Table of densities of states near the Fermi level: crystals that contain lithium

Calculated values of densities of states near the Fermi level follow for 15 crystals that contain lithium. Method: r2SCAN. Program: the unnamed code. The structures had been relaxed beforehand with PBEsol. Mean atomic mass is not a calculated result. It follows from the formula.

```
crystal,structure,DOS within 0.2 eV of the Fermi level (states/eV per atom),mean atomic mass (u)
Li3Si,Cu3Au type,0.491,12.2
Li2F3,R-3c,1.225,14.2
Li2FeCoO4,I-4m2,0.236,24.1
Li6ZnAg,R-3m,0.410,26.9
LiAlGe,I4_1md,0.304,35.5
LiZn,Fd-3m,0.288,36.2
Li2Mg4CoAu,R-3m,0.501,45.9
Li4ZnIn2Co,R3m,0.426,47.7
Li3In2,R-3m,0.197,50.1
Li2Br3,R-3c,1.009,50.7
LiMnPd2,Heusler,0.217,68.7
LiPd2Ge,Heusler,0.409,73.1
LiIn2Ru,Heusler,0.472,84.4
LiMnBi2,P4/nmm,0.604,120.0
LiHg3,P6_3/mmc,0.298,152.2
```

At the top of the range in density of states near the Fermi level stands Li2F3, with 1.225 states/eV per atom. At the bottom stands Li3In2, with 0.197 states/eV per atom. The density of states near the Fermi level and the mean atomic mass appear unrelated across this table.